Computed formation energy and band gap for crystals of space group I4_1/a

Listed below are 11 crystals of space group I4_1/a together with their formation energy and band gap. These values were obtained from LDA calculations in GPAW.

```
crystal	formation energy (eV/atom)	band gap (eV)
HfTiO4	-3.638	3.2
BaWO4	-2.977	4.8
CaMoO4	-2.914	3.5
BaMoO4	-2.877	4.2
WPbO4	-2.220	3.0
MoPbO4	-2.124	2.4
SbAsO4	-1.469	2.1
SrAu2Se4	-0.611	0.3
CaAu2Se4	-0.605	0.2
BaAu2Se4	-0.594	0.5
Au2PbSe4	-0.162	0.0
```

The formation energy ranges from -3.638 eV/atom for HfTiO4 to -0.162 eV/atom for Au2PbSe4. As a rule, though not without exceptions, the crystals with the larger band gap are those with the lower formation energy. The tendency is not followed by BaMoO4 and HfTiO4. Here BaMoO4 has the larger band gap, 4.2 eV compared with 3.2 eV, while its formation energy of -2.877 eV/atom is higher than the value of -3.638 eV/atom for HfTiO4. A mean formation energy of -0.493 eV/atom is obtained for the 4 crystals that contain selenium, against -2.603 eV/atom for all others. Going down the group for the one changing element, the formation energy varies without a consistent direction: CaAu2Se4 -0.605 eV/atom, SrAu2Se4 -0.611 eV/atom, BaAu2Se4 -0.594 eV/atom.